### Point defects in crystals that contain indium: maximum gap near the Fermi level and defect formation energy

Here we look at 10 point defects in crystals that contain indium. The table shows their maximum gap near the Fermi level and defect formation energy. We calculated these values with PBEsol, using Quantum ESPRESSO 7.5.

| crystal | crystal structure | defect | max. gap near the Fermi level (eV) | defect formation energy (eV) |
|---|---|---|---|---|
| GaInO3 | R-3 | In-on-Ga antisite, cell of 40 atoms | 1.69 | 0.902 |
| AlInCu2O4 | P2/m | Cu vacancy (site 2 of 2), cell of 31 atoms | 1.46 | 1.339 |
| Y2Sc2InN5 | C2/m | Y vacancy, cell of 29 atoms | 1.34 | 8.907 |
| InBr | Cmcm | In vacancy, cell of 23 atoms | 0.96 | -0.785 |
| Y3InN4 | Cmmm | O interstitial, cell of 33 atoms | 0.84 | -0.368 |
| AlGaIn2P4 | R3m | Ga-on-In antisite (site 2 of 2), cell of 32 atoms | 0.83 | -0.436 |
| GaIn3N4 | R3m | N vacancy (site 1 of 4), cell of 31 atoms | 0.64 | 1.422 |
| AlGaInN3 | P3m1 | N interstitial, cell of 25 atoms | 0.34 | 3.011 |
| Ga3InB2P6 | P3m1 | H interstitial, cell of 37 atoms | 0.26 | -0.060 |
| Y2ScInN4 | R3m | In interstitial, cell of 33 atoms | 0.23 | 8.463 |

The maximum gap near the Fermi level is largest for the In-on-Ga antisite in GaInO3. Its value is 1.69 eV. The maximum gap near the Fermi level is smallest for the In interstitial in Y2ScInN4. Its value is 0.23 eV. Sorting the crystals by maximum gap near the Fermi level does not sort them by defect formation energy. No clear link between the two appears here.

We treat only neutral defects. The defect energies are given for exchange of atoms with the pure elements.